**Results for crystals of space group R-3m: Debye temperature, minimum optical phonon frequency and volume per atom**

Listed here are the Debye temperature, minimum optical phonon frequency and volume per atom of 18 crystals of space group R-3m. Each value was computed with PBEsol in the unnamed code.

| crystal | elastic Debye temperature (K) | min. optical phonon at Γ (cm⁻¹) | volume per atom (Å³) |
|---|---|---|---|
| K4CdP2 | 200.31 | 52.14 | 35.06 |
| CuBiO2 | 210.63 | 54.51 | 17.06 |
| CuAgSn | 214.33 | 38.91 | 18.79 |
| Lu4Zn2CuIr | 244.60 | 69.37 | 19.17 |
| Pd5Pt3 | 282.92 | 99.60 | 14.69 |
| GeSnS2 | 342.51 | -62.81 | 21.28 |
| KSbO2 | 367.79 | -163.97 | 16.36 |
| Sr3V2O8 | 392.45 | -77.01 | 13.80 |
| Ti2AsC | 396.26 | 172.64 | 13.09 |
| Hf2Al3Ir | 397.73 | 89.77 | 16.41 |
| SrSi2 | 411.62 | 127.93 | 24.25 |
| GaCuO2 | 474.64 | 130.48 | 10.90 |
| Sc2AsS | 475.55 | 190.82 | 18.44 |
| ZrTaC2 | 642.26 | 153.08 | 11.74 |
| ScHfN2 | 654.54 | 186.56 | 11.25 |
| Mg3ZnGe2O8 | 667.16 | 138.89 | 10.16 |
| TiAlC2 | 758.86 | 224.97 | 9.79 |
| Ti3AlN4 | 973.92 | 179.31 | 9.08 |

- The Debye temperature and the volume per atom tend to run opposite. A higher Debye temperature usually comes with a smaller volume per atom.
- One exception is SrSi2 against Pd5Pt3. SrSi2 has the higher Debye temperature (411.62 K against 282.92 K), but its volume per atom is larger: 24.25 Å³ against 14.69 Å³.
- Of these crystals, K4CdP2 has the largest volume per atom, at 35.06 Å³. Ti3AlN4 has the smallest volume per atom, at 9.08 Å³.

Negative frequencies in the table stand for imaginary ones. An imaginary frequency means the structure is not stable in this form.